Calculated elastic constant C44 and lattice parameter a of crystals with the cubic perovskite structure

The following table gives calculated values of elastic constant C44 and lattice parameter a for 13 crystals with the cubic perovskite structure. All values were obtained with PBEsol in VASP 6.6.1.

| crystal | C44 (GPa) | a (Å) |
|---|---|---|
| RbSnF3 | 8.4 | 4.67 |
| CsPbF3 | 10.0 | 4.81 |
| MgTaO3 | 12.8 | 3.97 |
| SrHfSe3 | 22.8 | 5.15 |
| RbZnF3 | 38.4 | 4.11 |
| RbCuF3 | 39.2 | 4.06 |
| KBiO3 | 51.7 | 4.22 |
| RbBiO3 | 57.0 | 4.26 |
| CsBiO3 | 58.3 | 4.34 |
| LuCuO3 | 62.1 | 3.72 |
| AlGaO3 | 65.9 | 3.64 |
| YCuO3 | 67.7 | 3.74 |
| SrGeO3 | 148.7 | 3.81 |

As a rule, though with some exceptions, the crystals with a higher elastic constant C44 are those with a smaller lattice parameter a. CsBiO3 departs from this tendency. Its elastic constant C44 is higher than that of MgTaO3 (58.3 GPa against 12.8 GPa), yet its lattice parameter a is larger (4.34 Å against 3.97 Å). Of the crystals listed, SrGeO3 has the highest elastic constant C44, at 148.7 GPa, and RbSnF3 the lowest elastic constant C44, at 8.4 GPa. Separating out the 8 crystals that contain oxygen gives a mean elastic constant C44 of 65.5 GPa for this group and 23.8 GPa for the others.